**Calculated electron affinity, ionisation energy and minimum direct gap across films that contain scandium**

Below are 8 films that contain scandium. For each one the table gives the electron affinity, ionisation energy and minimum direct gap, as calculated with HSE03 in VASP 6.6.1. The geometries come from an earlier relaxation with r2SCAN.

| crystal | crystal structure | film | electron affinity (eV) | ionisation energy (eV) | minimum direct gap (eV) |
|---|---|---|---|---|---|
| ScCuTe2(11-20) | P3m1 | 8.5 Å | 3.7 | 5.30 | 1.685 |
| ScGaN2(11-20) | P3m1 | 10.1 Å | 2.1 | 4.81 | 2.697 |
| ScOF(010) | P2_1/c | 7.7 Å | 1.2 | 4.57 | 3.325 |
| Sc3InN4(100) | I4/mmm | 6.8 Å | 2.3 | 4.37 | 2.068 |
| Sc4AlN5(010) | Immm | 8.9 Å | 2.8 | 4.08 | 1.238 |
| Sc3AlN4(010) | C2/m | 7.7 Å | 2.4 | 3.84 | 1.452 |
| Sc5InN6(100) | C2/m | 14.3 Å | 2.8 | 3.77 | 0.988 |
| YScN2(010) | C2/m | 14.9 Å | 2.5 | 3.34 | 1.074 |

The table spans minimum direct gap values from 0.988 eV for Sc5InN6(100) up to 3.325 eV for ScOF(010). In most cases, the crystals with a higher ionisation energy also show a larger minimum direct gap. Counterexample: ScCuTe2(11-20), ionisation energy 5.30 eV, minimum direct gap 1.685 eV, against ScOF(010), ionisation energy 4.57 eV, minimum direct gap 3.325 eV. The ionisation energy is higher for ScCuTe2(11-20), the minimum direct gap smaller.